### Sheets that contain tantalum: work function and density of states near the Fermi level

For 6 sheets that contain tantalum I calculated the work function and density of states near the Fermi level with LDA, using GPAW 26.7.0 with local orbitals, and collected the results in the table below. Before these calculations, the structures had been relaxed with a different method, r2SCAN+D3(BJ).

| crystal | form | work function (eV) | DOS within 0.2 eV of the Fermi level (states/eV per atom) |
|---|---|---|---|
| TaSnS4 | single layer | 5.77 | 0.4 |
| TaMoSe4 | 2 layers | 5.78 | 0.6 |
| HfTaTe4 | single layer | 4.62 | 0.5 |
| TaMoSe2S2 | 2 layers | 5.78 | 0.6 |
| TaS2 | turned 180°, S over Ta | 5.34 | 0.5 |
| TaNbPdS6 | 2 layers | 5.94 | 0.2 |

- In this table I can't see any clear relation between work function and density of states near the Fermi level.
- TaSnS4 and TaMoSe4 have nearly the same work function (5.77 eV and 5.78 eV), but their density of states near the Fermi level differs clearly: 0.4 states/eV per atom against 0.6 states/eV per atom.
- Of all the entries, HfTaTe4 has the smallest work function (4.62 eV), while TaNbPdS6 has the largest (5.94 eV).